# Sheets that contain iodine and their effective hole mass and mean nearest-neighbour distance

The effective hole mass and mean nearest-neighbour distance of 10 sheets that contain iodine follow. They were calculated with VASP, using r2SCAN+D3(BJ).

```
crystal	form	hole mass (mₑ)	mean nearest-neighbour distance (Å)
ZrIN	2 layers	0.32	2.4189
MgZnI4	2 layers	0.53	2.8659
CuI	5 layers	0.53	2.6391
HgI2	3 layers	0.60	2.8275
CdI2	2 layers	0.65	3.0021
MgI2	2 layers	0.71	2.9194
BiTeI	4 layers	0.96	3.1173
PbI2	single layer	1.21	3.2463
SbI3	single layer	1.37	3.0332
BiI3	single layer	1.56	3.0939
```

The mean nearest-neighbour distance is largest for PbI2, 3.2463 Å, and smallest for ZrIN, 2.4189 Å. There is a positive tendency. Where the effective hole mass is larger, the mean nearest-neighbour distance is mostly larger too. Not every pair fits. For SbI3 the effective hole mass is 1.37 mₑ and the mean nearest-neighbour distance is 3.0332 Å. For BiTeI they are 0.96 mₑ and 3.1173 Å. The mean nearest-neighbour distance of SbI3 is smaller, although its effective hole mass is larger. BiI3 is also an exception. Its effective hole mass is larger than that of PbI2, 1.56 mₑ against 1.21 mₑ. Yet its mean nearest-neighbour distance is smaller: 3.0939 Å against 3.2463 Å.